Table of band gap and effective electron mass for crystals that contain tin

The 6 crystals that contain tin in the table below were calculated with rSCAN in VASP, and for each we give the band gap and effective electron mass. The crystal structures had been relaxed with r2SCAN before these calculations.

<table>
<tr><th>crystal</th><th>structure</th><th>band gap (eV)</th><th>electron mass (mₑ)</th></tr>
<tr><td>Sc4GeSnTe8</td><td>C222</td><td>0.44</td><td>0.478</td></tr>
<tr><td>Si14GeSn</td><td>P-4m2</td><td>0.51</td><td>0.270</td></tr>
<tr><td>Si2SnN4</td><td>P2_1/m</td><td>2.67</td><td>0.409</td></tr>
<tr><td>TiSnPb2O6</td><td>I4mm</td><td>2.92</td><td>0.337</td></tr>
<tr><td>HfSnPb2O6</td><td>P4/mmm</td><td>2.93</td><td>0.298</td></tr>
<tr><td>Si3SnO8</td><td>P-4m2</td><td>4.25</td><td>0.753</td></tr>
</table>

Knowing the effective electron mass of a crystal in this set says little about its band gap. Of the crystals listed, 3 contain oxygen. Their band gap averages 3.37 eV, against 1.21 eV for the remaining ones. Looking at the band gap, the largest value belongs to Si3SnO8 (4.25 eV) and the smallest to Sc4GeSnTe8 (0.44 eV).